**Calculated formation energy, minimum direct gap and volume per atom of crystals of two elements**

Given below are formation energy, minimum direct gap and volume per atom of 7 crystals of two elements, as calculated with revPBE+D3(BJ) using SIESTA.

| crystal | structure | formation energy (eV/atom) | minimum direct gap (eV) | volume per atom (Å³) |
|---|---|---|---|---|
| Si3N4 | I-43d | -1.221 | 4.263 | 9.52 |
| RbH | rock salt | -0.377 | 3.099 | 27.12 |
| CdTe | zinc blende | -0.237 | 0.940 | 34.64 |
| CdSe | zinc blende | -0.505 | 0.825 | 28.86 |
| Ga2O3 | C2/m | -1.837 | 2.075 | 10.88 |
| Ge3N4 | I-43d | -0.100 | 1.804 | 11.46 |
| CdS | zinc blende | -0.696 | 1.427 | 25.17 |

A larger minimum direct gap mostly goes with a smaller volume per atom here. The trend is not followed by RbH and Ge3N4. The minimum direct gap of RbH is larger (3.099 eV, against 1.804 eV for Ge3N4), while the volume per atom of RbH, at 27.12 Å³, is larger than the 11.46 Å³ of Ge3N4.

The 3 crystals that contain cadmium have a mean minimum direct gap of 1.064 eV, the others a mean of 2.810 eV. Of all entries, Si3N4 has the largest minimum direct gap (4.263 eV) and CdSe the smallest (0.825 eV).